## Computed mean nearest-neighbour distance and formation energy of selected crystals of space group Pm

For 12 crystals of space group Pm, the mean nearest-neighbour distance and formation energy given here were calculated with r2SCAN+rVV10, using VASP 6.6.1.

```
crystal     mean nearest-neighbour distance (Å)  formation energy (eV/atom)
Si4Ge11Sn                                 2.415                       0.046
Si3Ge11Sn2                                2.450                       0.069
GeSeS                                     2.457                      -0.248
PdReTe2Se2                                2.552                      -0.105
Ge2Sn2Se3S                                2.581                      -0.356
Ge4Te2SeS                                 2.593                      -0.113
SnSeS                                     2.624                      -0.500
Hf2TeSe2S                                 2.635                      -1.481
WMo3Te7Se                                 2.716                      -0.275
Ti4Te7Se                                  2.734                      -0.777
Sn4Te2SeS                                 2.802                      -0.371
Pb4Te2SeS                                 2.993                      -0.573
```

The formation energy ranges from -1.481 eV/atom for Hf2TeSe2S to 0.069 eV/atom for Si3Ge11Sn2. A tendency can be seen for the mean nearest-neighbour distance to be smaller in those crystals whose formation energy is higher. One departure from this pattern concerns Sn4Te2SeS and Hf2TeSe2S. The formation energy of Sn4Te2SeS is higher (-0.371 eV/atom against -1.481 eV/atom), while its mean nearest-neighbour distance is larger (2.802 Å against 2.635 Å). A further exception is WMo3Te7Se, whose formation energy is higher than that of SnSeS (-0.275 eV/atom against -0.500 eV/atom), yet whose mean nearest-neighbour distance, at 2.716 Å, is larger than the 2.624 Å found for SnSeS. For Ge4Te2SeS -0.113 eV/atom, Sn4Te2SeS -0.371 eV/atom, Pb4Te2SeS -0.573 eV/atom, which differ only by one element moving down a group of the periodic table, the formation energy is smaller at each successive step.